Values of distance to the site's neighbours and change in volume per atom are given for 10 gold-doped crystals. They were obtained from r2SCAN calculations run in VASP.

```
crystal      crystal structure                      defect  mean distance to neighbours (Å)  change in volume (%)
Ga5Ni                   I4/mcm  Au-doped, cell of 24 atoms                           2.7089                  3.92
FeNiSb                     R3m  Au-doped, cell of 24 atoms                           2.6883                  3.17
Co3IrSi4                    R3  Au-doped, cell of 32 atoms                           2.6339                  1.06
Rb2Pd3Se4                 Fddd  Au-doped, cell of 36 atoms                           2.5966                  0.89
K2PtC2                   P-3m1  Au-doped, cell of 30 atoms                           1.9853                  0.66
Pt                         hcp  Au-doped, cell of 36 atoms                           2.8168                  0.32
MgZn6Te2Se5                R3m  Au-doped, cell of 42 atoms                           2.6759                  0.14
Mg2Ge             antifluorite  Au-doped, cell of 24 atoms                           2.7734                 -0.82
HgCdTe2                   P3m1  Au-doped, cell of 36 atoms                           2.7300                 -1.10
BeCdHgSe3                 P3m1  Au-doped, cell of 24 atoms                           2.5699                 -1.78
```

Sorting by distance to the site's neighbours does not bring the values of change in volume per atom into any recognizable order. Of the crystals listed, Au-doped Pt has the largest distance to the site's neighbours (2.8168 Å) and Au-doped K2PtC2 the smallest (1.9853 Å).